Outward shift of the neighbours and density of states near the Fermi level of point defects in crystals that contain silicon

The table below gives the outward shift of the neighbours and density of states near the Fermi level for 15 point defects in crystals that contain silicon, all of them calculated with PBE in VASP.

```
crystal    crystal structure                                                                          defect  mean outward shift of neighbours (Å)  DOS within 0.4 eV of the Fermi level (states/eV per atom)
MoSiGe                  I4mm                                             Ge-on-Mo antisite, cell of 27 atoms                                  0.07                                                       0.28
ZrTi3Si4                  Pm                               Zr-on-Ti antisite (site 2 of 3), cell of 32 atoms                                  0.05                                                       0.40
Sc2Pt3Si2               Pbam                                             Pt-on-Si antisite, cell of 28 atoms                                  0.04                                                       0.37
CoNiSi4                 R-3m                                             Ni-on-Co antisite, cell of 24 atoms                                  0.03                                                       0.19
PdPt3Si4                  Pm                                      Si vacancy (site 2 of 4), cell of 31 atoms                                  0.00                                                       0.24
NbWMoSi6                Imm2                 Si vacancy (next to 2 Mo, 2 Nb, 5 Si and 1 W), cell of 26 atoms                                  0.00                                                       0.40
ZrTi3Si8                C222                                      Ti vacancy (site 1 of 2), cell of 23 atoms                                 −0.03                                                       0.44
CoAuSi4                 C2/m  Si-on-Au antisite, −0.8% biaxial strain in the (10-10) plane, cell of 24 atoms                                 −0.04                                                       0.33
TaWSi4                  C2/m                                                     W vacancy, cell of 35 atoms                                 −0.05                                                       0.29
W3MoSi8                 P2/m                                       W vacancy (site 1 of 2), cell of 23 atoms                                 −0.06                                                       0.12
TaSi2                 P6_422                                                    Ta vacancy, cell of 26 atoms                                 −0.08                                                       0.30
ZrTiSi2               Pmn2_1                                                    Zr vacancy, cell of 31 atoms                                 −0.08                                                       0.47
HfTiSi4                 Amm2                                                    Ti vacancy, cell of 29 atoms                                 −0.09                                                       0.25
TaSiC2                  P3m1                               Si-on-Ta antisite (site 3 of 3), cell of 36 atoms                                 −0.17                                                       0.29
LaMnSi                P4/nmm                                                    Mn vacancy, cell of 23 atoms                                 −0.25                                                       0.91
```

The density of states near the Fermi level and the outward shift of the neighbours show no consistent relation across these crystals. The outward shift of the neighbours ranges from −0.25 Å for the Mn vacancy in LaMnSi to 0.07 Å for the Ge-on-Mo antisite in MoSiGe.